In this exercise we examine 12 films with (0001) faces. The table reports their surface energy and mean nearest-neighbour distance, each calculated with PET-OMat-S as implemented in UPET.

```
crystal	crystal structure	film	surface energy (J/m²)	mean nearest-neighbour distance (Å)
Zr3CN(0001)	R-3	5.3 Å	2.6	2.137
Al3Ni2(0001)	P-3m1	9.8 Å	1.7	2.423
Co(0001)	hcp	17.9 Å	2.1	2.452
ReW3(0001)	R-3m	3.6 Å	3.2	2.463
TaSi(0001)	P6_3/mmc	9.8 Å	1.3	2.485
TiPd3(0001)	P6_3/mmc	4.5 Å	1.5	2.564
Pt2Sn3(0001)	P6_3/mmc	6.5 Å	0.6	2.734
Ti3Sn(0001)	P6_3/mmc	7.1 Å	1.4	2.866
Ag(0001)	R-3m	7.3 Å	0.7	2.926
Te(0001)	P3_121	6.0 Å	0.2	3.100
Mg3Sn(0001)	P6_3/mmc	13.0 Å	0.5	3.123
In(0001)	R-3m	14.2 Å	0.3	3.348
```

Of the crystals in the table, In(0001) has the largest mean nearest-neighbour distance, at 3.348 Å, and Zr3CN(0001) the smallest, at 2.137 Å. A higher surface energy is generally accompanied by a smaller mean nearest-neighbour distance in this table. One exception is ReW3(0001). Its surface energy of 3.2 J/m² exceeds the 1.7 J/m² of Al3Ni2(0001), while its mean nearest-neighbour distance, at 2.463 Å, is larger than that of Al3Ni2(0001), at 2.423 Å.